### Calculated transverse speed of sound, shear modulus and maximum zone-centre phonon frequency without LO shift for crystals of four elements

I calculated the transverse speed of sound, shear modulus and maximum zone-centre phonon frequency without LO shift of 17 crystals of four elements with MACE-MPA-0+D3(BJ), using MACE, and collected the results in the following table.

```
crystal,transverse speed of sound (km/s),shear modulus (GPa),"max. phonon at Γ, no LO shift (cm⁻¹)"
Ba2TiSiO6 (Fm-3m),4.4,123.67,678
Y2ScInN4 (P2/m),4.4,120.48,573
Y2Sc3AlN6 (Cm),4.9,119.55,654
BaSr2Hf3O9 (P4/mmm),3.6,101.18,823
KLaHf2O6 (P4/mmm),3.5,92.15,787
Sr2SnPbO6 (Fm-3m),3.2,67.77,771
Ba2SrTi3O9 (P3m1),3.5,67.24,792
La2LuAlO6 (C2/m),3.0,66.37,693
LuYTa2O8 (P2),2.7,62.85,792
Sc2SiGeO7 (Cm),4.0,58.99,1028
BaSrAs4O12 (P2/m),3.3,54.81,726
AlIn5P2N4 (Cm),2.4,34.33,607
Al2GaBSb4 (Pm),2.3,26.99,442
AlGaInSb3 (P3m1),2.1,21.99,300
ZnSnSbP (I2_12_12_1),1.9,19.68,310
AlGaIn3Sb5 (R3m),1.9,19.53,300
Na2Al2SeS3 (C2),2.0,10.63,448
```

- Crystals with a higher shear modulus tended to have a higher transverse speed of sound as well.
- This did not hold for Sr2SnPbO6 and Sc2SiGeO7. The shear modulus of Sr2SnPbO6 was higher, 67.77 GPa against 58.99 GPa, yet its transverse speed of sound was lower, 3.2 km/s against 4.0 km/s.
- Another exception was La2LuAlO6 compared with BaSrAs4O12. With 66.37 GPa, La2LuAlO6 had the higher shear modulus (against 54.81 GPa for BaSrAs4O12), yet we obtained a lower transverse speed of sound for La2LuAlO6, 3.0 km/s against 3.3 km/s.
- The highest shear modulus in the table was found for Ba2TiSiO6, at 123.67 GPa, while the lowest shear modulus was that of Na2Al2SeS3, at 10.63 GPa.
- The mean shear modulus was 22.05 GPa for the 4 crystals that contain antimony and 75.39 GPa for the remaining ones.